SIESTA 5.4.2 calculations with vdW-DF2 supplied the band gap, volume per atom and elastic constant C33 of the 7 crystals of three elements tabulated below.

| crystal | structure | band gap (eV) | volume per atom (Å³) | C33 (GPa) |
|---|---|---|---|---|
| CaLiY6 | P-6m2 | 0.000 | 32.913 | 61.5 |
| ZnSnO2 | P4mm | 1.564 | 18.290 | 36.7 |
| Li4PH | I4_1/a | 1.383 | 14.634 | 73.8 |
| LiY6In | P-6m2 | 0.000 | 30.592 | 63.7 |
| ScAlO3 | R3m | 3.839 | 11.103 | 267.4 |
| TiPbCl6 | R3 | 1.872 | 27.937 | 34.3 |
| AlInO3 | R3m | 1.684 | 11.905 | 273.2 |

A larger volume per atom goes, on the whole, with a lower elastic constant C33. CaLiY6 runs against this tendency: its volume per atom of 32.913 Å³ is larger than that of TiPbCl6 (27.937 Å³), yet its elastic constant C33, 61.5 GPa, is higher than the 34.3 GPa of TiPbCl6. Among the 3 crystals that contain oxygen, the elastic constant C33 averages 192.4 GPa. The remaining crystals average 58.3 GPa.